**Elastic constant C33 and longitudinal speed of sound calculated for crystals that contain cadmium**

Using VASP 6.6.1, we computed the elastic constant C33 and longitudinal speed of sound of 16 crystals that contain cadmium at the PBEsol level. The results are listed in the table.

```
crystal      structure  C33 (GPa)  longitudinal speed of sound (km/s)
CdHgTeSe          P3m1         77                                 3.0
TlCdSbS            R3m         74                                 3.2
ZnCd2HgTe4       P-4m2         57                                 3.2
CdAg2SnTe4       I-42m         55                                 3.2
Cd3HgTe2S2        P3m1         81                                 3.3
MgCd3Te2Se2       P3m1         72                                 3.5
CdSe3C            R-3c         45                                 3.5
ZnCd2HgSe4       P-4m2         70                                 3.5
CdSe          wurtzite         83                                 3.6
K2CdCl4         I4/mmm         43                                 3.6
Cd2HgS3           P3m1         95                                 3.8
Cd4HgS5            R3m         95                                 4.0
Be2Cd2TeSe3       P3m1        132                                 4.0
SrCd2Si2        I4/mmm         92                                 4.2
CdBi2O6          P-31m        102                                 4.3
Cd6SeS5          P-3m1        125                                 4.6
```

With a longitudinal speed of sound of 4.6 km/s, Cd6SeS5 stands at the upper end of the range, while CdHgTeSe, at 3.0 km/s, marks the lower end. For the majority of entries, a crystal whose elastic constant C33 is higher than that of another also has a higher longitudinal speed of sound. Comparing CdHgTeSe and K2CdCl4 shows a deviation from this behaviour, since CdHgTeSe combines a higher elastic constant C33 (77 GPa against 43 GPa) with a longitudinal speed of sound that is lower (3.0 km/s against 3.6 km/s). The mean longitudinal speed of sound is 3.4 km/s among the 6 crystals that contain tellurium and 3.8 km/s among the remaining ones.